For 6 films with (110) faces, the table gives the minimum direct gap and ionisation energy as calculated with BLYP in VASP. The crystal structures had been relaxed beforehand with PBE.

```
crystal,crystal structure,film,minimum direct gap (eV),ionisation energy (eV)
YScN2(110),P4/mmm,11.8 Å,0.188,2.993
ScBN2(110),C2/m,7.8 Å,1.882,4.144
InSb(110),zinc blende,7.0 Å,0.708,4.357
AlAs(110),zinc blende,8.1 Å,1.853,5.151
HfPtSe2S2(110),Imm2,5.3 Å,0.314,5.307
In2Ge2O7(110),C2/m,15.9 Å,1.627,7.256
```

The largest minimum direct gap in the table belongs to ScBN2(110), the smallest minimum direct gap to YScN2(110). The table shows no clear relation between minimum direct gap and ionisation energy.